Below are 10 crystals that contain copper with their density, mean nearest-neighbour distance and refractive index at 589 nm, calculated with PBEsol using VASP.

```
crystal,density (g/cm³),mean nearest-neighbour distance (Å),refractive index at 589 nm
ZnCuTe2 (P3m1),6.141,2.55,1.903
CuBS2 (I-42d),4.172,2.01,3.354
Ba2Cu2AsP (P-6m2),6.017,2.72,3.321
Ba2CuO3 (Immm),6.328,2.19,2.266
CdCu2SiTe4 (Aem2),5.893,2.58,3.798
InCuSe2 (P-4m2),5.782,2.45,2.900
CuAg (P4/mmm),10.126,2.68,0.847
GaInCuO4 (R3m),6.392,1.97,1.846
Ta2Cu3 (P4/nmm),13.137,2.58,2.446
AlCuS2 (Pmn2_1),3.529,2.22,3.177
```

Of all entries, CdCu2SiTe4 has the highest refractive index at 589 nm (3.798) and CuAg the lowest refractive index at 589 nm (0.847). Crystals with a higher refractive index at 589 nm tend to have a lower density. CdCu2SiTe4 and AlCuS2 are an exception. CdCu2SiTe4 has a higher refractive index at 589 nm than AlCuS2 (3.798 and 3.177), but a higher density (5.893 g/cm³ and 3.529 g/cm³).